Crystals that contain indium: band gaps

Below you'll find 6 crystals that contain indium with their band gaps. These are calculated values. The method was SCAN, run in VASP. Before these calculations, the structures were relaxed with PBEsol. The mean atomic mass is simply taken from the composition.

| crystal | structure | band gap (eV) | mean atomic mass (u) |
|---|---|---|---|
| V3InCu3Pd | P4mm | 0.000 | 70.6 |
| Al3InCd2O8 | Cm | 1.643 | 39.2 |
| GaInSb2 | P3m1 | 0.000 | 107.0 |
| Sc3InN4 | P4/mmm | 0.696 | 38.2 |
| Sr2NbInO6 | P4/mmm | 0.372 | 47.9 |
| InCdPtPb | F-43m | 0.000 | 157.4 |

Mean atomic mass and band gap mostly move in opposite directions. Where the mean atomic mass is higher, the band gap is usually smaller. Al3InCd2O8 is one case that doesn't fit. Its mean atomic mass of 39.2 u is higher than the 38.2 u of Sc3InN4. Its band gap of 1.643 eV is larger than the 0.696 eV of Sc3InN4.